This table holds calculated values of the defect formation energy and maximum gap near the Fermi level for 17 point defects in crystals that contain oxygen. All calculations used PBE and were run in Quantum ESPRESSO.

| crystal | crystal structure | defect | defect formation energy (eV) | max. gap near the Fermi level (eV) |
|---|---|---|---|---|
| SiO2 | P4_2/mnm | O vacancy, +1.2% biaxial strain in the (001) plane, cell of 23 atoms | 2.281 | 3.44 |
| ZnGeO3 | R-3 | Zn-on-Ge antisite, cell of 40 atoms | 4.109 | 1.90 |
| MgZn5O6 | R3 | O vacancy (site 4 of 4), cell of 23 atoms | 3.732 | 1.36 |
| AlGa3O6 | R3 | Al-on-Ga antisite (site 3 of 3), cell of 40 atoms | −2.865 | 3.11 |
| CaPtO3 | Cmcm | O vacancy (4-fold site), cell of 29 atoms | 2.647 | 0.21 |
| Ta3NbO10 | Amm2 | Ta vacancy (site 1 of 3), cell of 27 atoms | 18.595 | 1.55 |
| HfSn3O8 | Cmmm | Hf-on-Sn antisite (site 2 of 2), cell of 24 atoms | −5.809 | 1.96 |
| ZrTiPb2O6 | P4mm | Ti-on-Pb antisite, cell of 30 atoms | −1.176 | 2.12 |
| ScAlGa2O6 | Cm | O vacancy (next to 1 Ga), cell of 29 atoms | 4.489 | 2.23 |
| Zr2HfTiO8 | P-42m | Zr vacancy, cell of 23 atoms | 16.364 | 3.53 |
| Li3PO4 | Pmn2_1 | P vacancy, cell of 31 atoms | 16.101 | 3.46 |
| Al2GaInO6 | R3 | Ga-on-In antisite, cell of 40 atoms | −0.706 | 2.93 |
| AlInO3 | R3c | H interstitial, cell of 41 atoms | 1.907 | 2.14 |
| VBi2AsO8 | I-4 | H interstitial, cell of 25 atoms | 0.594 | 1.85 |
| Li2TaNbO6 | Amm2 | O vacancy (next to 1 Li, 1 Nb and 1 Ta), cell of 29 atoms | 5.622 | 2.38 |
| Mg5CdO6 | C2/m | O vacancy (next to 6 Mg), cell of 35 atoms | 6.439 | 1.58 |
| MgCdSn2O6 | R3 | Mg-on-Cd antisite, cell of 40 atoms | −3.079 | 1.71 |

The Zr vacancy in Zr2HfTiO8 has the largest maximum gap near the Fermi level in the table, 3.53 eV, and the O vacancy in CaPtO3 the smallest, 0.21 eV. We see no clear connection between the defect formation energy and the maximum gap near the Fermi level among these crystals.

Keep in mind that these are neutral defects, and that their energies assume atoms are exchanged with the pure elements.